**Volume per atom and band gap across a set of crystals of three elements**

For 15 crystals of three elements, we calculated the volume per atom and band gap with PBE+D3(BJ), running CP2K. Here is what came out. The mean atomic mass is not a calculated result. It follows directly from the formula.

| crystal | structure | mean atomic mass (u) | volume per atom (Å³) | band gap (eV) |
|---|---|---|---|---|
| Ga2InSb3 | P6_3mc | 103.3 | 31.3 | 0.00 |
| BaAlGa | P-6m2 | 78.0 | 29.5 | 0.00 |
| Sn4As3P | Pm-3m | 91.3 | 23.3 | 0.00 |
| Cd3HgSe4 | Pm | 106.7 | 29.0 | 0.15 |
| Mg3TeSe2 | P-3m1 | 59.7 | 22.3 | 0.22 |
| Zn3Te2Se | P3m1 | 88.4 | 26.7 | 0.59 |
| LiAgS | half-Heusler | 49.0 | 17.0 | 0.60 |
| Sn2SeS3 | Cm | 68.8 | 23.3 | 0.70 |
| CsPbI3 | cubic perovskite | 144.2 | 50.9 | 1.07 |
| MgZnO2 | P3m1 | 30.4 | 12.2 | 1.69 |
| NaNO2 | Imm2 | 17.2 | 13.4 | 2.45 |
| K2MgH4 | I4/mmm | 15.2 | 15.3 | 3.48 |
| Mg2SiO4 | spinel | 20.1 | 9.6 | 4.90 |
| Mg2P2O7 | C2/m | 20.2 | 11.0 | 5.24 |
| AlHO2 | Pnnm | 15.0 | 7.0 | 6.14 |

As a rough rule here, the larger the volume per atom, the smaller the band gap. The trend does not hold for CsPbI3 compared with Sn4As3P. With 50.9 Å³ against 23.3 Å³, CsPbI3 has the larger volume per atom, but its band gap of 1.07 eV is larger than that of Sn4As3P, which is 0.00 eV. Splitting the table, we find a mean band gap of 4.08 eV for the 5 crystals that contain oxygen and 0.68 eV for the others.

Keep in mind that PBE+D3(BJ) usually gives band gaps below the measured values.